## Density of states near the Fermi level and maximum atomic spin moment of crystals of space group P4mm that contain copper

10 crystals of space group P4mm that contain copper. Columns: density of states near the Fermi level and maximum atomic spin moment. Values calculated with PBE, run in FLEUR. Geometry from a prior relaxation with PBEsol. The mean atomic mass needs no calculation and is given from the formula.

| crystal | DOS within 0.2 eV of the Fermi level (states/eV per atom) | mean atomic mass (u) | max. spin moment of an atom (μB) |
|---|---|---|---|
| Co3Ni3Cu2 | 1.12 | 60 | 1.7 |
| Ti2CoCu | 1.02 | 55 | 0.7 |
| CrInFeCu | 0.88 | 72 | 2.6 |
| Co3Cu3Pt2 | 0.87 | 95 | 1.8 |
| AlCoNiCu | 0.84 | 52 | 1.5 |
| CoNiCu2 | 0.70 | 61 | 1.7 |
| CoCu2Pt | 0.66 | 95 | 1.7 |
| Mn2Cu2SbAs | 0.61 | 72 | 3.5 |
| Mn2Cu2BiAs | 0.57 | 87 | 3.6 |
| AlCoCu2 | 0.52 | 53 | 0.2 |

Of all entries, Mn2Cu2BiAs has the largest maximum atomic spin moment and AlCoCu2 the smallest (3.6 μB and 0.2 μB). Where the maximum atomic spin moment is larger, the mean atomic mass is mostly higher too.

Counterexample: maximum atomic spin moment of CrInFeCu is larger than that of CoCu2Pt (2.6 μB, 1.7 μB), yet the mean atomic mass of CrInFeCu is lower (72 u, 95 u). Mean maximum atomic spin moment: 1.3 μB for the 7 crystals that contain cobalt, 3.2 μB for the others.